**Calculated formation energy and density of crystals that contain sulfur**

For 16 crystals that contain sulfur, we calculated the formation energy and density with rev-vdW-DF2, using VASP, and the results are collected in the table below. The mean atomic mass is included for reference and is obtained from the formula alone, not from the calculations.

| crystal | formation energy (eV/atom) | density (g/cm³) | mean atomic mass (u) |
|---|---|---|---|
| Al3AsSeS2 (Cm) | -0.423 | 3.43 | 42.7 |
| ZnGeCS (Pmm2) | 0.079 | 4.78 | 45.5 |
| VMoS4 (P-6m2) | -1.041 | 4.36 | 45.9 |
| MgSnS3 (R3m) | -0.771 | 3.70 | 47.8 |
| Zn3CS (R32) | 0.073 | 4.99 | 48.0 |
| GeS (zinc blende) | -0.028 | 3.13 | 52.3 |
| NiSBr (Pmmn) | -0.520 | 4.75 | 56.9 |
| Ta3NbS8 (Imm2) | -1.207 | 6.49 | 74.4 |
| TlCo2S2 (I4/mmm) | -0.447 | 7.32 | 77.3 |
| Ge7SnTe2Se5S (Pm) | -0.228 | 5.46 | 81.8 |
| ZrHf3Se4S4 (P3m1) | -1.533 | 6.23 | 89.2 |
| ZrHfTeSeS2 (Cm) | -1.405 | 5.97 | 90.1 |
| Ga4GeTe6S (P-3m1) | -0.176 | 6.12 | 95.8 |
| Sn8Te3Se4S (Pm) | -0.401 | 6.02 | 105.0 |
| Pt4Se7S (P3m1) | -0.384 | 9.33 | 113.8 |
| HgS (I4/mmm) | -0.090 | 9.12 | 116.3 |

- As a rule, though not without exceptions, a higher mean atomic mass goes along with a higher density in this set.
- Compare GeS with ZnGeCS. The mean atomic mass is higher for GeS (52.3 u against 45.5 u), but the density of GeS is lower (3.13 g/cm³ against 4.78 g/cm³).
- In GeS the volume per atom is 27.79 Å³, while in ZnGeCS it is 15.80 Å³. This difference accounts for the lower density of GeS, even though its atoms are heavier.
- ZrHfTeSeS2 and Ta3NbS8 likewise do not follow the pattern: with a mean atomic mass of 90.1 u, ZrHfTeSeS2 lies above Ta3NbS8 at 74.4 u, but the density of ZrHfTeSeS2, 5.97 g/cm³, is lower than the 6.49 g/cm³ found for Ta3NbS8.
- That ZrHfTeSeS2 is less dense than Ta3NbS8 despite its heavier atoms is explained by the room they occupy, 25.04 Å³ per atom against 19.03 Å³.
- The density ranges from 3.13 g/cm³ for GeS up to 9.33 g/cm³ for Pt4Se7S.